Calculations with PBE in VASP 6.6.1 give the maximum atomic spin moment and degree of spin polarisation near the Fermi level of the 10 crystals that contain iron listed in the table below.

```json
[
  {"crystal": "BaFe2PbO6", "structure": "P4/mmm", "max. spin moment of an atom (μB)": 2.960, "degree of spin polarisation (%)": 14},
  {"crystal": "FeNi7", "structure": "Fm-3m", "max. spin moment of an atom (μB)": 2.853, "degree of spin polarisation (%)": 75},
  {"crystal": "FeBr2", "structure": "rutile", "max. spin moment of an atom (μB)": 3.489, "degree of spin polarisation (%)": 100},
  {"crystal": "NaLaTaFeO6", "structure": "F-43m", "max. spin moment of an atom (μB)": 0.903, "degree of spin polarisation (%)": 100},
  {"crystal": "MnFe2Co", "structure": "Pmmm", "max. spin moment of an atom (μB)": 2.492, "degree of spin polarisation (%)": 54},
  {"crystal": "Fe3Co2Ni", "structure": "Cmmm", "max. spin moment of an atom (μB)": 2.782, "degree of spin polarisation (%)": 73},
  {"crystal": "Fe3Ni2", "structure": "I4/mmm", "max. spin moment of an atom (μB)": 2.642, "degree of spin polarisation (%)": 36},
  {"crystal": "FeNi", "structure": "Cccm", "max. spin moment of an atom (μB)": 2.640, "degree of spin polarisation (%)": 65},
  {"crystal": "Fe4Co3Ni", "structure": "Cmmm", "max. spin moment of an atom (μB)": 2.761, "degree of spin polarisation (%)": 71},
  {"crystal": "Mn2Fe2Ni3Pd", "structure": "Pmmm", "max. spin moment of an atom (μB)": 3.377, "degree of spin polarisation (%)": 52}
]
```

The largest maximum atomic spin moment in the table belongs to FeBr2 (3.489 μB), the smallest to NaLaTaFeO6 (0.903 μB). In this set of crystals, knowing the maximum atomic spin moment tells us little about the degree of spin polarisation near the Fermi level. The two show no clear connection.